The table lists the elastic constant C44, volume per atom and density of 12 crystals of space group I4/mmm, calculated with PET-OMat-S in UPET. Mean atomic masses are obtained from the formula and are not results of the calculations.

| crystal | C44 (GPa) | mean atomic mass (u) | volume per atom (Å³) | density (g/cm³) |
|---|---|---|---|---|
| Hf2TiMoN4 | 73 | 70 | 10.84 | 10.66 |
| MnFe4 | 111 | 56 | 11.08 | 8.34 |
| Fe4Co3Ni | 117 | 57 | 11.47 | 8.30 |
| Co4Pd | 125 | 68 | 11.83 | 9.61 |
| AlCu8 | 77 | 59 | 12.06 | 8.19 |
| CoNi2Ge6 | 28 | 68 | 15.36 | 7.35 |
| Al2Mo | 91 | 50 | 15.41 | 5.38 |
| WMo8 | 99 | 106 | 15.83 | 11.09 |
| TaNb2W5 | 74 | 161 | 16.85 | 15.84 |
| GdV2Ge2 | 86 | 81 | 17.70 | 7.59 |
| LaMn4In8 | 47 | 98 | 19.31 | 8.45 |
| Nb4Sn3 | 59 | 104 | 19.92 | 8.67 |

Of the crystals in the table, TaNb2W5 has the highest density (15.84 g/cm³) and Al2Mo the lowest density (5.38 g/cm³). A higher density is, in most cases, accompanied by a higher mean atomic mass.

MnFe4 departs from this trend. Its density is higher than that of CoNi2Ge6 (8.34 g/cm³ against 7.35 g/cm³), yet its mean atomic mass is lower (56 u against 68 u). CoNi2Ge6 is less dense than MnFe4 although its atoms are heavier, because they take up more room (15.36 Å³ per atom against 11.08 Å³). A further exception involves Co4Pd and GdV2Ge2: Co4Pd has the higher density (9.61 g/cm³ against 7.59 g/cm³ for GdV2Ge2), while its mean atomic mass (68 u) is lower than that of GdV2Ge2 (81 u). The lower density of GdV2Ge2 follows from its larger volume per atom: 17.70 Å³ for GdV2Ge2 and 11.83 Å³ for Co4Pd. This outweighs its heavier atoms.